Maximum shift of a host atom and outward shift of the neighbours for point defects in crystals that contain germanium

For 8 point defects in crystals that contain germanium, the table gives the maximum shift of a host atom and outward shift of the neighbours, as calculated with Tersoff in LAMMPS.

```
crystal  crystal structure                                                                          defect  max. shift of a host atom (Å)  mean outward shift of neighbours (Å)
SiGe2                 Imm2                              Si-on-Ge antisite (next to 4 Ge), cell of 30 atoms                          0.034                                   0.0
Si5Ge2                  Cm                              Ge-on-Si antisite (site 2 of 10), cell of 42 atoms                          0.036                                   0.0
SiGe3                 P3m1                     Si-on-Ge antisite (next to 3 Ge and 1 Si), cell of 36 atoms                          0.036                                   0.0
SiGe                Cmc2_1  Ge-on-Si antisite, +2.4% biaxial strain in the (10-10) plane, cell of 32 atoms                          0.036                                   0.0
Si13Ge3                R3m                               Si-on-Ge antisite (site 3 of 3), cell of 32 atoms                          0.038                                   0.0
Si5Ge3                Amm2                            Si vacancy (next to 2 Ge and 2 Si), cell of 31 atoms                          0.232                                   0.2
Si7Ge5                  Cm                                      Si vacancy (site 6 of 7), cell of 35 atoms                          0.246                                   0.2
Si3Ge                 P3m1                                      Si vacancy (site 7 of 9), cell of 35 atoms                          0.269                                   0.2
```

Outward shift of the neighbours and maximum shift of a host atom mostly rise together: a larger outward shift of the neighbours usually means a larger maximum shift of a host atom. The maximum shift of a host atom is largest for the Si vacancy in Si3Ge (0.269 Å) and smallest for the Si-on-Ge antisite in SiGe2 (0.034 Å).